Computed band gap and electron affinity across films that contain tellurium

Calculations with RPBE in SIESTA give the band gap and electron affinity shown here. The set holds 10 films that contain tellurium. All structures come from an earlier relaxation with PBE.

| crystal | crystal structure | film | band gap (eV) | electron affinity (eV) |
|---|---|---|---|---|
| TlBiTe2(10-10) | R-3m | 6.6 Å | 0.1 | 4.045 |
| Mg3Cd3Te2SeS3(10-10) | P31m | 19.5 Å | 1.8 | 3.941 |
| CdPbTe2(11-20) | R-3m | 9.0 Å | 0.8 | 3.772 |
| GaCuTeSe(010) | Cc | 12.5 Å | 1.0 | 3.742 |
| Mg2Cd2TeSe3(11-20) | P3m1 | 8.8 Å | 2.1 | 3.650 |
| Ag2Te(001) | P2_1/c | 7.7 Å | 0.6 | 3.612 |
| La2ZnP2Te(11-20) | P-6m2 | 9.2 Å | 1.2 | 3.041 |
| Mg2ZnHgTe4(11-20) | R3m | 4.6 Å | 2.5 | 3.009 |
| Mg2Zn2HgTe5(11-20) | R3m | 4.5 Å | 2.5 | 2.995 |
| MgZn4Te5(11-20) | R3m | 4.4 Å | 2.8 | 2.615 |

MgZn4Te5(11-20) has the largest band gap in the table, at 2.8 eV. TlBiTe2(10-10) has the smallest band gap, at 0.1 eV. Electron affinity and band gap tend to move in opposite directions. Where the electron affinity is larger, the band gap is mostly smaller. Mg3Cd3Te2SeS3(10-10) goes against this. Its electron affinity is larger than that of Ag2Te(001), 3.941 eV against 3.612 eV. Yet its band gap is larger: 1.8 eV against 0.6 eV. The 5 crystals that contain magnesium have a mean band gap of 2.3 eV. The others average 0.7 eV.